Calculated volume per atom and density for crystals of space group I4mm

With PBE in VASP 6.6.1, the volume per atom and density were calculated for 8 crystals of space group I4mm. The results are listed in the table. The mean atomic mass is fixed by the formula. It is not obtained from the calculations.

```
crystal  volume per atom (Å³)  density (g/cm³)  mean atomic mass (u)
HfH3F                   11.03            6.037                 40.10
NaF                     12.99            2.684                 20.99
HfSiO4                  13.87            5.399                 45.10
YN                      14.73            5.801                 51.46
HoAuF4                  17.86            6.786                 72.98
BeTe                    20.44            5.549                 68.31
PrCuAs2                 21.92            6.710                 88.58
PbSe                    30.15            7.881                143.09
```

The mean atomic mass and the density tend to rise together. A higher mean atomic mass is mostly found with a higher density. Against this tendency, the density of BeTe (5.549 g/cm³) is lower than that of HfH3F (6.037 g/cm³), although BeTe has a higher mean atomic mass (68.31 u against 40.10 u).

Heavier atoms are found in BeTe than in HfH3F. Even so, BeTe is less dense. Density is the mean atomic mass divided by the volume per atom, and the volume per atom of BeTe is 20.44 Å³, against 11.03 Å³ for HfH3F. The larger volume is the reason. The density ranges from 2.684 g/cm³ for NaF to 7.881 g/cm³ for PbSe.